**Calculated density of states near the Fermi level and work function of films that contain carbon**

Here you find 20 films that contain carbon with their density of states near the Fermi level and work function, each calculated with r2SCAN in the unnamed plane-wave code. You start from structures that were already relaxed with PBEsol.

```
crystal           crystal structure                    film  DOS within 0.2 eV of the Fermi level (states/eV per atom)  work function (eV)
Mo3P2C(10-10)                   R32                   9.4 Å                                                      0.493                4.38
TiAlMoC(11-20)                P-3m1                   7.6 Å                                                      0.619                3.60
Si2GeC(11-20)                   R3m                   5.1 Å                                                      0.270                4.93
HfTaC2(11-20)                  R-3m                   6.4 Å                                                      0.374                3.69
TiTaCN(11-20)                   R3m                   9.2 Å                                                      0.320                3.54
Nb5CN4(110)                    I4/m                   4.9 Å                                                      0.451                3.36
TaNbC2(10-10)                  R-3m                   5.4 Å                                                      0.324                4.13
Ti4C3N(11-20)                  R-3m                   6.0 Å                                                      0.443                3.48
Zr2InC(10-10)              P6_3/mmc                  14.4 Å                                                      0.481                3.51
TiTaC(110)                     Imma                   4.3 Å                                                      0.525                4.15
Zr3W2MoC6(11-20)                  –  9 Å, Mo at the surface                                                      0.533                3.73
Zr2Hf2CN3(11-20)                R3m                   4.8 Å                                                      0.507                3.23
ZrHf4C5(110)                   C2/m                  12.3 Å                                                      0.166                3.67
Hf2CO(10-10)                   R-3m                   3.7 Å                                                      0.577                3.87
Hf2SiC(100)                  Pmn2_1                   8.0 Å                                                      0.495                4.04
Ti2InC(11-20)              P6_3/mmc                   6.2 Å                                                      0.763                3.52
Th3B2C3(110)                   P2/m                  13.0 Å                                                      0.314                2.64
Ti2CN(001)                     Pmmn                  18.1 Å                                                      0.309                3.82
ZrWC2(11-20)                  P-6m2                   4.6 Å                                                      0.775                3.69
ZrHfCO(11-20)                   R3m                   9.7 Å                                                      0.357                3.02
```

This set of crystals shows no clear link between density of states near the Fermi level and work function. Th3B2C3(110) (0.314 states/eV per atom) and Ti2CN(001) (0.309 states/eV per atom) hardly differ in density of states near the Fermi level. Their work function values, 2.64 eV and 3.82 eV, differ clearly.